**Electron affinity, ionisation energy, mean nearest-neighbour distance and band gap of films that contain oxygen**

For 9 films that contain oxygen the electron affinity, ionisation energy, mean nearest-neighbour distance and band gap were computed with PBE, using the unnamed plane-wave code, and the results are listed below.

```
crystal,crystal structure,film,electron affinity (eV),ionisation energy (eV),mean nearest-neighbour distance (Å),band gap (eV)
ZnSiO3(100),C2/m,10.0 Å,4.928,6.48,1.7939,1.550
Ca2PbO4(010),Pbam,14.9 Å,3.583,5.13,2.2315,1.542
TaVO5(100),Pmn2_1,5.6 Å,4.808,6.38,1.7646,1.573
AlGaO3(11-20),R-3,7.4 Å,4.772,7.02,1.8560,2.252
Rb2SnO2(100),P2_12_12_1,11.8 Å,1.039,2.98,2.3754,1.938
MgZn2O3(11-20),P3m1,6.5 Å,3.885,5.71,1.9205,1.823
SrMoO4(001),I4_1/a,12.2 Å,3.535,7.17,1.9153,3.635
V2Tl4O7(10-10),P-3m1,10.5 Å,2.996,5.77,1.9857,2.773
ScAl2InO6(001),P2_1/c,7.7 Å,4.586,5.95,1.8532,1.363
```

Of all the entries, Rb2SnO2(100) comes out with the largest mean nearest-neighbour distance (2.3754 Å) and TaVO5(100) with the smallest (1.7646 Å). In most cases, a crystal whose mean nearest-neighbour distance is larger has an electron affinity that is smaller. The trend does not hold everywhere. ZnSiO3(100) has a larger mean nearest-neighbour distance than TaVO5(100) (1.7939 Å vs. 1.7646 Å), and still its electron affinity (4.928 eV) is larger than that of TaVO5(100) (4.808 eV).